Computed Fermi velocity and density of states near the Fermi level of crystals of space group F-43m

We compute the Fermi velocity and density of states near the Fermi level of 9 crystals of space group F-43m with LDA, using FLEUR MaX-R8.1, and collect the results in the table. The crystal structures stem from an earlier PBEsol relaxation. Unlike the other columns, the mean atomic mass depends only on the formula.

| crystal | mean atomic mass (u) | mean Fermi velocity (×10⁵ m/s) | DOS within 0.2 eV of the Fermi level (states/eV per atom) |
|---|---|---|---|
| Li2CuGe | 37.51 | 9.4 | 0.258 |
| Li2AgSn | 60.12 | 10.1 | 0.262 |
| Li2AgGe | 48.59 | 9.5 | 0.267 |
| Li2AlAg | 37.18 | 9.9 | 0.323 |
| KGaHg2 | 127.50 | 8.6 | 0.432 |
| AlCuWMo | 92.58 | 5.1 | 0.557 |
| TaRuWMo | 140.45 | 4.1 | 0.765 |
| TiAlWMo | 88.66 | 2.5 | 1.033 |
| TaAlWMo | 121.93 | 3.6 | 1.052 |

TaAlWMo shows the highest density of states near the Fermi level in the table (1.052 states/eV per atom), while Li2CuGe shows the lowest (0.258 states/eV per atom). Where the Fermi velocity is higher, the density of states near the Fermi level is usually lower. One exception involves Li2AlAg and Li2CuGe. The Fermi velocity of Li2AlAg is higher (9.9 ×10⁵ m/s against 9.4 ×10⁵ m/s), but its density of states near the Fermi level is higher (0.323 states/eV per atom against 0.258 states/eV per atom). Splitting the table, we find a mean density of states near the Fermi level of 0.852 states/eV per atom for the 4 crystals that contain molybdenum and of 0.308 states/eV per atom for all others. These results leave open whether all of the crystals can be made. Several exist only on paper.